Calculated band gap and effective electron mass for crystals that contain barium

The values of band gap and effective electron mass shown here for 8 crystals that contain barium were obtained from calculations with SCAN, run in GPAW 26.7.0. Before these calculations, all structures were relaxed with PBEsol. The mean atomic mass depends only on the formula of a crystal and is therefore not part of the calculated results.

```
crystal,structure,band gap (eV),mean atomic mass (u),electron mass (mₑ)
BaSi2PbO6,Amm2,3.337,50,0.498
BaSrHfTiO6,Pmm2,3.002,55,0.695
KBaZrNbO6,F-43m,2.856,46,0.511
BaO,rock salt,2.274,77,0.473
BaSe,rock salt,2.253,108,0.392
Ba4SeO3,Pm-3m,2.152,85,0.441
Ba2SeO,P4/mmm,1.754,92,0.394
Ba4Se3O,Pm-3m,1.653,100,0.403
```

Crystals with a higher mean atomic mass tend to have a smaller effective electron mass, though not in every case. The comparison of BaSrHfTiO6 with BaSi2PbO6 runs against the tendency: the mean atomic mass of BaSrHfTiO6 is higher (55 u against 50 u), whereas its effective electron mass is larger (0.695 mₑ against 0.498 mₑ).

Of all the entries, BaSrHfTiO6 reaches the largest effective electron mass and BaSe the smallest, with 0.695 mₑ and 0.392 mₑ respectively. The 4 crystals that contain selenium have a mean effective electron mass of 0.408 mₑ, compared with 0.544 mₑ for the others.